Calculated values of minimum direct gap and effective hole mass across crystals that contain germanium

For 7 crystals that contain germanium, we report the minimum direct gap and effective hole mass as obtained from calculations with vdW-DF-cx, run in SIESTA 5.4.2. The geometries come from an earlier relaxation with rVV10 and were kept as they were for the present calculations. The mean atomic mass is included for reference and comes from the formula, not from the calculations.

| crystal | structure | minimum direct gap (eV) | mean atomic mass (u) | hole mass (mₑ) |
|---|---|---|---|---|
| Sc3GeSbS7 | P3m1 | 1.3 | 46.1 | 1.644 |
| Y3GeSbS7 | P3m1 | 1.2 | 57.1 | 1.175 |
| Sc2GeTe2S2 | R3m | 0.9 | 68.8 | 0.285 |
| In3GeSbS7 | P3m1 | 0.9 | 63.6 | 0.752 |
| GeBi2Te2S2 | R3m | 0.6 | 115.7 | 0.431 |
| GeBi2Sb2S7 | P3m1 | 0.5 | 79.9 | 0.385 |
| GeAs2Te2S2 | R3m | 0.5 | 77.4 | 0.512 |

Across the table, crystals with a larger effective hole mass tend to have a lower mean atomic mass, although the trend is not strict. An example that runs the other way is GeBi2Te2S2, whose effective hole mass of 0.431 mₑ is larger than the 0.285 mₑ of Sc2GeTe2S2, while its mean atomic mass, 115.7 u, is higher than the 68.8 u found for Sc2GeTe2S2. Splitting the table into the 3 crystals that contain tellurium and all others gives mean effective hole masses of 0.409 mₑ and 0.989 mₑ, respectively. Not every crystal here is known to be makeable, since calculations of this kind do not settle that question, and some exist only on paper.